Here I report calculated minimum direct gap, ionisation energy and mean nearest-neighbour distance for 8 films that contain silicon. All values come from PBE calculations carried out in Quantum ESPRESSO.

```
crystal        crystal structure                    film  minimum direct gap (eV)  ionisation energy (eV)  mean nearest-neighbour distance (Å)
SiCO4(010)                    Cc                   7.8 Å                     5.65                     8.5                                1.408
SnSiO4(100)                  I-4                   8.0 Å                     3.05                     8.4                                1.690
SiGeO4(001)               P2_1/c                   7.1 Å                     3.04                     7.2                                1.706
ZrSiO4(001)               I4_1/a                   5.3 Å                     4.06                     7.3                                1.739
MgSiO3(10-11)                R-3                   8.0 Å                     3.14                     5.5                                1.781
Si2SO3(100)                    –   8 Å, S at the surface                     1.45                     4.4                                1.830
TiSiC2(10-10)             P6_3mc                  11.2 Å                     0.56                     4.8                                1.907
Si5S8O2(110)                   –  10 Å, O at the surface                     3.09                     7.5                                1.981
```

The minimum direct gap ranges from 0.56 eV for TiSiC2(10-10) to 5.65 eV for SiCO4(010). As a rule, though not without exceptions, the crystals with a larger minimum direct gap are also those whose ionisation energy is higher. Compare ZrSiO4(001) and SnSiO4(100). The minimum direct gap of ZrSiO4(001) is larger (4.06 eV against 3.05 eV), but its ionisation energy is lower (7.3 eV against 8.4 eV), contrary to the tendency. A nearly identical minimum direct gap (3.14 eV for MgSiO3(10-11), 3.09 eV for Si5S8O2(110)) does not imply a similar ionisation energy: the values are 5.5 eV and 7.5 eV.